Table of change in volume per atom and maximum gap near the Fermi level, point defects in crystals that contain tellurium

Calculated values (PBE+D3(BJ), GPAW) of the change in volume per atom and maximum gap near the Fermi level are tabulated for 12 point defects in crystals that contain tellurium.

```
crystal      crystal structure                                            defect  change in volume (%)  max. gap near the Fermi level (eV)
Mo2TeSe2S                 P3m1                                          12.5% Sb                 3.502                               0.289
Ga4TeSe2S                 P3m1                                          6.25% Sn                 0.967                               0.246
GaIn3Te2Se2               P3m1                                           12.5% I                 0.708                               0.316
MoTeS                   P6_3mc                         W-doped, cell of 24 atoms                 0.116                               0.385
WMoTeS3                   P3m1                                          8.33% Cl                 0.089                               0.286
GaInTeSe                 P-6m2                                          12.5% Si                -0.040                               0.222
W4Te3Se5                  P3m1                                           11.1% I                -0.052                               0.348
Ga2TeSe                    R3m  7.69% Cl, −1% biaxial strain in the (0001) plane                -0.302                               0.437
Ga4TeSe3                  P3m1                         S-doped, cell of 48 atoms                -0.456                               0.466
WMoTe2Se2                 P3m1                        As-doped, cell of 24 atoms                -1.878                               0.393
Bi2TeSe2                  R-3m                                            25% As                -2.922                               0.462
Ga3Te2Se                    Cm                                            25% As                -5.620                               0.509
```

Ga3Te2Se with 25% As has the largest maximum gap near the Fermi level (0.509 eV) and GaInTeSe with 12.5% Si the smallest maximum gap near the Fermi level (0.222 eV). Where the maximum gap near the Fermi level is larger, the change in volume per atom is mostly smaller. An exception is Mo2TeSe2S with 12.5% Sb: its maximum gap near the Fermi level is larger than that of GaInTeSe with 12.5% Si (0.289 eV against 0.222 eV), yet its change in volume per atom is larger (3.502 % against -0.040 %). An exception is also observed between GaIn3Te2Se2 with 12.5% I and WMoTeS3 with 8.33% Cl. With maximum gap near the Fermi level values of 0.316 eV and 0.286 eV, the larger maximum gap near the Fermi level belongs to GaIn3Te2Se2 with 12.5% I. However, the change in volume per atom of GaIn3Te2Se2 with 12.5% I (0.708 %) is larger than that of WMoTeS3 with 8.33% Cl (0.089 %). The 4 crystals that contain sulfur have a mean maximum gap near the Fermi level of 0.301 eV, the others one of 0.394 eV.